The following table gives the change in volume per atom, distance to the site's neighbours and density of states near the Fermi level of 12 bromine-doped crystals. Every value in it was calculated with PBEsol in the unnamed code.

| crystal | crystal structure | defect | change in volume (%) | mean distance to neighbours (Å) | DOS within 0.4 eV of the Fermi level (states/eV per atom) |
|---|---|---|---|---|---|
| PdTe | NiAs type | Br-doped, cell of 32 atoms | -0.2 | 2.8583 | 0.525 |
| Mn2SeS | C2/m | Br-doped, +3.6% biaxial strain in the (11-20) plane, cell of 36 atoms | 0.6 | 2.7815 | 0.589 |
| Ge | diamond | Br-doped, cell of 54 atoms | 1.9 | 2.7645 | 0.134 |
| Ir3Te4Se4 | P-1 | Br-doped, cell of 33 atoms | 0.4 | 2.7583 | 0.369 |
| Nb3Se4 | P6_3/m | Br-doped, cell of 42 atoms | 0.6 | 2.7460 | 0.392 |
| Ti3Se4 | P6_3/m | Br-doped, cell of 28 atoms | 0.2 | 2.6421 | 0.584 |
| Ti5Se4 | I4/m | Br-doped, cell of 27 atoms | 0.0 | 2.6420 | 0.709 |
| Cu3AsS4 | Pmn2_1 | Br-doped, cell of 32 atoms | 2.1 | 2.5846 | 0.356 |
| Ni3Se4 | C2/m | Br-doped, cell of 28 atoms | 1.0 | 2.5242 | 0.621 |
| In2FeS4 | spinel | Br-doped, cell of 28 atoms | 1.5 | 2.4496 | 0.415 |
| VO2 | P4_2/mnm | Br-doped, cell of 24 atoms | 6.1 | 2.4118 | 0.526 |
| Fe2SeO | Cmmm | Br-doped, cell of 32 atoms | 3.9 | 2.3567 | 0.945 |

On the whole, crystals with a larger change in volume per atom have a smaller distance to the site's neighbours, though the rule is not strict. Not every pair fits. For Br-doped Ge and Br-doped Ti5Se4 the change in volume per atom is 1.9 % and 0.0 %, the distance to the site's neighbours 2.7645 Å and 2.6420 Å, so Br-doped Ge has the larger distance to the site's neighbours in spite of its larger change in volume per atom.